## Computed maximum atomic spin moment, defect formation energy and maximum gap near the Fermi level for a set of zirconium vacancies in crystals that contain oxygen

Each of the 9 zirconium vacancies in crystals that contain oxygen in this table has its maximum atomic spin moment, defect formation energy and maximum gap near the Fermi level from a PBE calculation run in GPAW 26.7.0.

<table>
<tr><th>crystal</th><th>crystal structure</th><th>defect</th><th>max. spin moment of an atom (μB)</th><th>defect formation energy (eV)</th><th>max. gap near the Fermi level (eV)</th></tr>
<tr><td>ZrO2</td><td>I4_1/amd</td><td>Zr vacancy, cell of 29 atoms</td><td>0.385</td><td>6.885</td><td>3.3</td></tr>
<tr><td>Zr2SiGeO8</td><td>Cmm2</td><td>Zr vacancy (site 2 of 2), cell of 23 atoms</td><td>0.339</td><td>14.908</td><td>2.2</td></tr>
<tr><td>Zr2HfTiO8</td><td>I-4</td><td>Zr vacancy (4-fold site), cell of 23 atoms</td><td>0.338</td><td>15.972</td><td>2.9</td></tr>
<tr><td>ZrHfO4</td><td>P-4m2</td><td>Zr vacancy, cell of 23 atoms</td><td>0.414</td><td>16.043</td><td>3.3</td></tr>
<tr><td>BaZrO3</td><td>Cmmm</td><td>Zr vacancy, +0.8% biaxial strain in the (110) plane, cell of 29 atoms</td><td>0.279</td><td>16.103</td><td>3.3</td></tr>
<tr><td>ZrTiO4</td><td>Pnc2</td><td>Zr vacancy, cell of 23 atoms</td><td>0.406</td><td>16.150</td><td>2.3</td></tr>
<tr><td>Zr3HfO8</td><td>I-42m</td><td>Zr vacancy (site 1 of 2), cell of 23 atoms</td><td>0.366</td><td>16.156</td><td>3.7</td></tr>
<tr><td>Sr2ZrSnO6</td><td>I4/m</td><td>Zr vacancy, cell of 39 atoms</td><td>0.282</td><td>16.374</td><td>3.9</td></tr>
<tr><td>ZrSiO4</td><td>I4_1/a</td><td>Zr vacancy, cell of 23 atoms</td><td>0.345</td><td>16.477</td><td>3.6</td></tr>
</table>

Where the maximum gap near the Fermi level is larger, the defect formation energy is usually higher too. The Zr vacancy in ZrO2 and the Zr vacancy in ZrTiO4 do not fit the pattern. The maximum gap near the Fermi level of the Zr vacancy in ZrO2, 3.3 eV, is larger than that of the Zr vacancy in ZrTiO4, 2.3 eV, but its defect formation energy is lower: 6.885 eV versus 16.150 eV. At the top stands the Zr vacancy in Sr2ZrSnO6, whose maximum gap near the Fermi level of 3.9 eV is the largest in the table. At the other end lies the Zr vacancy in Zr2SiGeO8, at 2.2 eV. All defects here carry no charge. Their energies assume that atoms are exchanged with the pure elements.